The maximum gap near the Fermi level and defect formation energy of 10 aluminium vacancies in crystals that contain arsenic follow, all computed in VASP with PBEsol.

| crystal | crystal structure | defect | max. gap near the Fermi level (eV) | defect formation energy (eV) |
|---|---|---|---|---|
| Al2AsP | R3m | Al vacancy (next to 1 As and 3 P), +1.2% biaxial strain in the (0001) plane, cell of 51 atoms | 1.15 | 4.7 |
| Al4SbAs3 | P-42m | Al vacancy, +1.5% biaxial strain in the (001) plane, cell of 63 atoms | 0.39 | 3.2 |
| GaAlAs2 | P3m1 | Al vacancy, −0.8% biaxial strain in the (0001) plane, cell of 35 atoms | 0.58 | 3.6 |
| Al2In2AsP3 | Cm | Al vacancy (next to 4 P), +0.5% biaxial strain in the (001) plane, cell of 31 atoms | 1.29 | 4.9 |
| Al2GaAs3 | Imm2 | Al vacancy, cell of 29 atoms | 1.12 | 3.9 |
| Al3GaAsP3 | Cm | Al vacancy (next to 2 As and 2 P), −1% biaxial strain in the (001) plane, cell of 31 atoms | 0.84 | 4.2 |
| Al2AsPO8 | I-4 | Al vacancy, cell of 23 atoms | 2.94 | 13.4 |
| Al4As3P | Amm2 | Al vacancy (next to 3 As and 1 P), cell of 31 atoms | 0.90 | 4.2 |
| Al4Sb3As | Cm | Al vacancy (site 4 of 4), cell of 31 atoms | 0.48 | 2.4 |
| AlAs | Cmc2_1 | Al vacancy, −1% biaxial strain in the (10-10) plane, cell of 31 atoms | 1.25 | 4.0 |

The maximum gap near the Fermi level is largest for the Al vacancy in Al2AsPO8, at 2.94 eV, and smallest for the Al vacancy in Al4SbAs3, at 0.39 eV. Across the table, maximum gaps near the Fermi level and defect formation energies mostly rise together. Exceptions exist, among them the Al vacancy in Al2GaAs3 and the Al vacancy in Al3GaAsP3. The maximum gap near the Fermi level of the Al vacancy in Al2GaAs3 is larger (1.12 eV versus 0.84 eV), while its defect formation energy is lower (3.9 eV versus 4.2 eV). All defects here carry no charge, and their energies assume exchange of atoms with the pure elements.